## Net spin moment per atom and band gap of crystals of space group P2_1/c

Listed here are 9 crystals of space group P2_1/c and their net spin moment per atom and band gap, each value calculated by VASP with PBE.

<table>
<tr><th>crystal</th><th>net moment per atom (μB)</th><th>band gap (eV)</th></tr>
<tr><td>Gd2LuScO6</td><td>1.4</td><td>3.245</td></tr>
<tr><td>NaMnF4</td><td>0.7</td><td>1.237</td></tr>
<tr><td>Y2TiNiO6</td><td>0.2</td><td>1.181</td></tr>
<tr><td>Ba2CoH6O6</td><td>0.2</td><td>0.699</td></tr>
<tr><td>VTeO4</td><td>0.2</td><td>0.374</td></tr>
<tr><td>TaMoO4</td><td>0.5</td><td>0.000</td></tr>
<tr><td>NbRuO4</td><td>0.1</td><td>0.000</td></tr>
<tr><td>TiNbO4</td><td>0.1</td><td>0.000</td></tr>
<tr><td>TiVO4</td><td>0.2</td><td>0.000</td></tr>
</table>

Crystals with a larger net spin moment per atom mostly have a larger band gap, with some exceptions. TaMoO4 and Y2TiNiO6 go against this: TaMoO4 has the larger net spin moment per atom (0.5 μB against 0.2 μB) but the smaller band gap (0.000 eV against 1.181 eV).